The lattice parameter b, formation energy and lattice parameter c of crystals of space group P2/m that contain tellurium

We calculated the lattice parameter b, formation energy and lattice parameter c for 11 crystals of space group P2/m that contain tellurium with PBEsol in the unnamed code, and the results are listed below.

\begin{tabular}{lrrr}
\hline
crystal & b (Å) & formation energy (eV/atom) & c (Å) \\
\hline
BeSnPb2Te4 & 4.305 & -0.1552 & 7.6235 \\
HgSnPb2Te4 & 4.448 & -0.2499 & 7.7404 \\
TiZnTe4 & 3.816 & -0.3313 & 7.4004 \\
ZrWTe2Se2 & 3.512 & -0.5582 & 6.6053 \\
MgSnPb2Te4 & 4.439 & -0.4536 & 7.7211 \\
ZrTaTe2Se2 & 3.608 & -0.8160 & 6.5680 \\
Li2YSbTe2Se2 & 4.160 & -0.9804 & 7.2328 \\
Li2YSbTe4 & 4.278 & -0.8718 & 7.4606 \\
CrMoTe2C2 & 3.131 & 0.7241 & 6.0933 \\
TiCoTe4 & 3.701 & -0.3852 & 6.2771 \\
ZnSnPb2Te4 & 4.380 & -0.2633 & 7.6731 \\
\hline
\end{tabular}

- The formation energy runs from −0.9804 eV/atom for Li2YSbTe2Se2 up to 0.7241 eV/atom for CrMoTe2C2.
- In this table, the formation energy and the lattice parameter c are not related in any clear way.
- Averaged over the 3 crystals that contain selenium, the formation energy is −0.7849 eV/atom. Over all the others, it is −0.2483 eV/atom.